For 8 caesium-doped crystals, change in volume per atom and distance to the site's neighbours were computed using PET-OMAD-S in UPET, and the results are collected below.

```
crystal     crystal structure                      defect  change in volume (%)  mean distance to neighbours (Å)
Ba2CuHgO4              P4/mmm  Cs-doped, cell of 32 atoms                  0.35                             3.01
Ba2SrZr3O9              P-3m1  Cs-doped, cell of 30 atoms                  0.55                             3.01
RbIn2Au4               I4/mcm  Cs-doped, cell of 28 atoms                  0.86                             3.47
BaPtSi3                  I4mm  Cs-doped, cell of 25 atoms                  0.86                             3.37
BaTiO3                    R3m  Cs-doped, cell of 35 atoms                  1.25                             2.91
Ba6NO3F2                 C2/m  Cs-doped, cell of 36 atoms                  1.45                             3.03
KCu4Se3                P4/mmm  Cs-doped, cell of 32 atoms                  2.19                             3.49
KH                  rock salt  Cs-doped, cell of 32 atoms                  2.89                             2.96
```

Plotted against each other, change in volume per atom and distance to the site's neighbours show no clear pattern for these crystals.